This table lists the density of states near the Fermi level, density and volume per atom of 9 crystals that contain platinum, as calculated with PBEsol in VASP.

| crystal | structure | DOS within 0.2 eV of the Fermi level (states/eV per atom) | density (g/cm³) | volume per atom (Å³) |
|---|---|---|---|---|
| Pt5Mo | P-62m | 1.2 | 19.77 | 14.996 |
| MnFeCo3Pt3 | R-3m | 1.0 | 14.21 | 12.753 |
| MnFe2Co5Pt2 | P4mm | 1.0 | 12.04 | 11.743 |
| Fe5Co3NiPt | P4mm | 0.9 | 10.30 | 11.446 |
| CuPtMo6 | Pm-3 | 0.8 | 11.68 | 14.830 |
| CoPtGe2 | P2_1 | 0.5 | 11.59 | 14.297 |
| MnAl5Co2PtIr | Pm | 0.4 | 9.28 | 12.442 |
| Cu2Pt | I4/mmm | 0.4 | 14.14 | 12.612 |
| Al5PtRh4 | P4/m | 0.3 | 9.20 | 13.381 |

Density ranges from 9.20 g/cm³ for Al5PtRh4 to 19.77 g/cm³ for Pt5Mo. The table shows a tendency for a higher density of states near the Fermi level to go along with a higher density. Against the tendency, Fe5Co3NiPt has a higher density of states near the Fermi level than Cu2Pt (0.9 states/eV per atom against 0.4 states/eV per atom) and still a density that is lower, 10.30 g/cm³ against 14.14 g/cm³.